## Computed change in volume per atom, distance to the site's neighbours and maximum gap near the Fermi level of point defects in crystals that contain germanium

For 18 point defects in crystals that contain germanium, the change in volume per atom, distance to the site's neighbours and maximum gap near the Fermi level given below were computed with VASP 6.6.1 at the r2SCAN level.

```
crystal     crystal structure                                          defect  change in volume (%)  mean distance to neighbours (Å)  max. gap near the Fermi level (eV)
Zn4Si3GeN8                P-4                       B-doped, cell of 32 atoms                −3.166                             1.65                                2.69
In2Ge2O7                 C2/m                       N-doped, cell of 33 atoms                 0.685                             1.82                                2.08
SiGeO4                   Cmmm  12.5% N, −1% biaxial strain in the (001) plane                 0.930                             1.86                                1.78
Ti3GeO8                  P2/m                                         6.25% H                 0.578                             2.07                                1.91
Si3Ge3N8                   C2                      In-doped, cell of 28 atoms                 4.880                             2.08                                2.39
TiGeO4                 I4_1/a                       V-doped, cell of 24 atoms                −1.221                             2.08                                1.00
GeSnO4                P-42_1m                      Bi-doped, cell of 24 atoms                 3.412                             2.17                                0.72
Si5GeN8                    Pm                      Se-doped, cell of 28 atoms                 5.513                             2.29                                2.54
SiGeSn2O8                Immm                       P-doped, cell of 24 atoms                10.174                             2.30                                0.77
SiGeN2O                  P2_1                                        16.7% As                 2.948                             2.32                                1.95
SiGe                    P-6m2                                         6.25% P                −0.681                             2.37                                0.47
Si3Ge                  Pmc2_1                      Ga-doped, cell of 32 atoms                 0.039                             2.39                                0.32
Si2GeC                  I-42d                      As-doped, cell of 32 atoms                −0.351                             2.39                                0.49
SiGe7                    P3m1                                        3.57% Ga                −0.017                             2.42                                0.22
Cu2HgGeS4               I-42m                      Ag-doped, cell of 32 atoms                −0.694                             2.52                                0.44
Ca3GeO                  Pm-3m                       P-doped, cell of 40 atoms                 5.242                             2.55                                0.29
TiPtGe           half-Heusler                      Lu-doped, cell of 24 atoms                 2.362                             2.70                                0.93
Si3Ge5Sn2                Imm2                      Bi-doped, cell of 30 atoms                 3.702                             2.74                                0.30
```

The largest distance to the site's neighbours in the table, 2.74 Å, belongs to Bi-doped Si3Ge5Sn2, and the smallest, 1.65 Å, to B-doped Zn4Si3GeN8. A larger distance to the site's neighbours is, for the most part, accompanied by a smaller maximum gap near the Fermi level. One departure from the trend concerns Se-doped Si5GeN8 and SiGeO4 with 12.5% N: the distance to the site's neighbours of Se-doped Si5GeN8 is larger (2.29 Å versus 1.86 Å), yet its maximum gap near the Fermi level (2.54 eV) is larger than that of SiGeO4 with 12.5% N (1.78 eV).